Calculated formation energy, band gap, density and lattice parameter a of crystals of space group Pmc2_1 that contain iodine

PBE+D3(BJ) calculations in VASP 6.6.1 gave the formation energy, band gap, density and lattice parameter a listed here for 6 crystals of space group Pmc2_1 that contain iodine. Band gaps from PBE+D3(BJ) are usually smaller than measured ones.

```
crystal    formation energy (eV/atom)  band gap (eV)  density (g/cm³)  a (Å)
BiSbSe2I2                      −0.527          1.382            6.559   4.16
BiAsS2I2                       −0.483          1.409            5.875   3.99
AuSbPI                          0.060          0.000            8.125   4.14
BiSbS2I2                       −0.589          1.592            6.120   4.10
SbAsS2I2                       −0.448          1.278            5.139   3.94
Sb2SeSI2                       −0.505          1.300            5.646   4.08
```

The lattice parameter a mostly rises with the density: a higher density tends to come with a larger lattice parameter a. The trend fails for BiAsS2I2 against Sb2SeSI2. With the higher density (5.875 g/cm³ against 5.646 g/cm³), BiAsS2I2 has the smaller lattice parameter a (3.99 Å against 4.08 Å). AuSbPI has the highest density in the table, 8.125 g/cm³, and SbAsS2I2 the lowest, 5.139 g/cm³.